**Table of mean nearest-neighbour distance and density for crystals of three elements**

This table gives the mean nearest-neighbour distance and density of 8 crystals of three elements. The values come from HSE06+D3 calculations run in VASP. No calculation was needed for the mean atomic mass. The formula determines it.

| crystal | structure | mean nearest-neighbour distance (Å) | mean atomic mass (u) | density (g/cm³) |
|---|---|---|---|---|
| ScSiS3 | P-31m | 2.2305 | 33.84 | 2.573 |
| AgC2N3 | Cmcm | 1.3287 | 28.99 | 3.116 |
| MgSc2Se4 | R-3m | 2.5412 | 61.44 | 3.679 |
| Si4Se7S | P3m1 | 2.3971 | 58.10 | 4.551 |
| Al2Cd2Se5 | P-3m1 | 2.4894 | 74.85 | 5.072 |
| P2Te2Se | R-3m | 2.6740 | 79.22 | 5.574 |
| PdPt3S8 | R-3m | 2.3672 | 79.01 | 6.667 |
| WMoSe4 | Pm | 2.5092 | 99.28 | 8.140 |

The density mostly rises with the mean atomic mass. Crystals with a higher mean atomic mass usually show a higher density. ScSiS3 and AgC2N3 go against this tendency. ScSiS3 has the higher mean atomic mass of the two (33.84 u against 28.99 u). Yet its density is lower (2.573 g/cm³ against 3.116 g/cm³). ScSiS3 is less dense than AgC2N3. Its atoms are heavier. Each atom of ScSiS3 occupies 21.8 Å³, each atom of AgC2N3 only 15.4 Å³. That difference in volume explains the density fully. The highest density in the table belongs to WMoSe4, at 8.140 g/cm³. The lowest belongs to ScSiS3, at 2.573 g/cm³.